Band gap and effective electron mass of crystals of three elements

Below are band gap and effective electron mass of 9 crystals of three elements. All values were calculated in CP2K with LDA. The crystal structures had been relaxed with PBE before these calculations.

| crystal | band gap (eV) | electron mass (mₑ) |
|---|---|---|
| GaAlN2 (Pmn2_1) | 2.75 | 0.252 |
| Sc2Si2O7 (C2/m) | 4.18 | 1.964 |
| ScInO3 (R-3) | 2.93 | 0.428 |
| Sc5InN6 (C2/m) | 0.57 | 0.431 |
| Cu3Ag3N2 (P-4m2) | 0.50 | 0.621 |
| Al7As5P2 (R3m) | 1.44 | 0.361 |
| ScIn3O6 (R3) | 1.83 | 0.251 |
| Zr3Si5C8 (P3m1) | 0.73 | 0.854 |
| Na3AsSe4 (P-42_1c) | 0.36 | 0.473 |

At 1.964 mₑ, the effective electron mass of Sc2Si2O7 is the largest effective electron mass in the table. At 0.251 mₑ, that of ScIn3O6 is the smallest effective electron mass. The effective electron mass does not follow the band gap in any clear way here. With LDA, calculated band gaps tend to be smaller than measured values.